## Computed density, formation energy and lattice parameter a for a set of crystals of space group P-62m

For 9 crystals of space group P-62m, the table reports the density, formation energy and lattice parameter a. All entries come from HSE06 calculations that we run in the unnamed code.

| crystal | density (g/cm³) | formation energy (eV/atom) | a (Å) |
|---|---|---|---|
| HfTiSi | 8.24 | −0.8276 | 6.96 |
| NbMoSi | 7.92 | −0.6455 | 6.89 |
| HfTiTe2 | 9.04 | −0.7643 | 6.41 |
| Zr3Al3Cu2Pd | 6.41 | −0.6290 | 6.58 |
| Hf5TiTe6 | 10.33 | −0.8105 | 6.45 |
| Zr3Al3PdIr2 | 9.03 | −1.0477 | 7.27 |
| Mo6As5P | 8.78 | −0.3757 | 5.71 |
| ZrTi5O6 | 5.64 | −2.6757 | 4.99 |
| Al2Ni | 4.72 | −0.4708 | 6.87 |

In this set, the density does not follow the formation energy in any evident way. Mo6As5P has the highest formation energy in the table (−0.3757 eV/atom), and ZrTi5O6 has the lowest formation energy (−2.6757 eV/atom). We split the table into the 3 crystals that contain zirconium and the others. Their mean formation energy is −1.4508 eV/atom and −0.6491 eV/atom, respectively.